**Computed values of volume per atom, formation energy and density for crystals of space group I4/m that contain silver**

For 8 crystals of space group I4/m that contain silver, the table gives the volume per atom, formation energy and density as calculated with PBEsol in the unnamed code.

| crystal | volume per atom (Å³) | formation energy (eV/atom) | density (g/cm³) |
|---|---|---|---|
| Sr2AgSbO6 | 13.33 | −1.789 | 6.2 |
| Ag4TeSe5 | 20.87 | −0.054 | 7.6 |
| NbAg4 | 16.74 | 0.274 | 10.4 |
| CoAg4 | 15.51 | 0.283 | 10.5 |
| NiAg4 | 15.36 | 0.145 | 10.6 |
| Ag4Ru | 16.04 | 0.428 | 11.0 |
| Ag4Rh | 15.95 | 0.160 | 11.1 |
| TaAg4 | 16.65 | 0.324 | 12.2 |

The density and the formation energy mostly rise together: crystals with a higher density usually show a higher formation energy. NiAg4 and NbAg4 go against this tendency: NiAg4 has the higher density of the two (10.6 g/cm³ against 10.4 g/cm³), yet its formation energy, 0.145 eV/atom, is lower than that of NbAg4, 0.274 eV/atom. With 12.2 g/cm³, TaAg4 has the highest density of all, while the density of Sr2AgSbO6, 6.2 g/cm³, is the lowest in the table.